This table holds calculated surface energy and band gap for 10 films with (11-20) faces. The calculations used PBEsol as implemented in Quantum ESPRESSO 7.5.

```
crystal           crystal structure   film  surface energy (J/m²)  band gap (eV)
Ta2C(11-20)               CdI2 type  4.6 Å                  3.719            0.0
SnPbTeSe(11-20)                 R3m  8.8 Å                  0.326            0.7
TaMoC2(11-20)                 P-6m2  7.4 Å                  3.323            0.0
ZrMoP2(11-20)                 P-6m2  6.6 Å                  2.302            0.0
AgRu(11-20)                    R-3m  8.1 Å                  1.810            0.0
Al2Ga3Sb5(11-20)                R3m  6.5 Å                  0.608            0.0
BN(11-20)                  wurtzite  6.4 Å                  2.578            3.5
NaRhO2(11-20)                  R-3m  6.2 Å                  1.894            0.0
Al2SbP(11-20)                   R3m  8.2 Å                  0.630            0.8
Ag(11-20)                       hcp  8.6 Å                  1.181            0.0
```

Range of the surface energy: from 0.326 J/m² for SnPbTeSe(11-20) to 3.719 J/m² for Ta2C(11-20). The surface energy and the band gap show no consistent connection here.